**Calculated surface energy and mean nearest-neighbour distance of films that contain silicon**

The table below gives the surface energy and mean nearest-neighbour distance for 16 films that contain silicon, all of them calculated with MACE-MPA-0+D3(BJ) in MACE.

```
crystal	crystal structure	film	surface energy (J/m²)	mean nearest-neighbour distance (Å)
ZnSiN2(11-20)	P3m1	9.2 Å	1.389	1.7693
TiPtSi(010)	Pnma	9.5 Å	2.954	2.4636
SiSnC2(10-10)	P6_3mc	5.8 Å	1.500	1.9002
Si2N2O(010)	Cmc2_1	11.1 Å	2.243	1.6545
CoIrSi2(001)	P2_1	13.7 Å	2.571	2.3480
ZrSiO4(110)	I4_1/amd	7.0 Å	1.451	1.7322
Al2SiGeO7(010)	Cm	11.8 Å	1.921	1.7225
SiGeN2O(001)	P2_1	19.2 Å	1.641	1.7032
SiGeO4(010)	Cmmm	6.1 Å	1.211	1.7947
Sc2Si2O7(110)	C2/m	10.2 Å	1.147	1.7160
SrSi2(001)	P4_132	8.1 Å	0.991	2.6364
Si3N4(0001)	P6_3/m	7.3 Å	3.144	1.6834
NbSi2BiO8(100)	I-4m2	3.4 Å	0.892	1.7339
Ge2SiN4(010)	P2_1/m	7.6 Å	2.343	1.7411
SiO2(0001)	P3_221	9.2 Å	2.400	1.5968
TiNiSi(110)	half-Heusler	3.9 Å	2.584	2.2572
```

The surface energy and the mean nearest-neighbour distance show no consistent relation across these crystals. I find the highest surface energy for Si3N4(0001) (3.144 J/m²) and the lowest surface energy for NbSi2BiO8(100) (0.892 J/m²).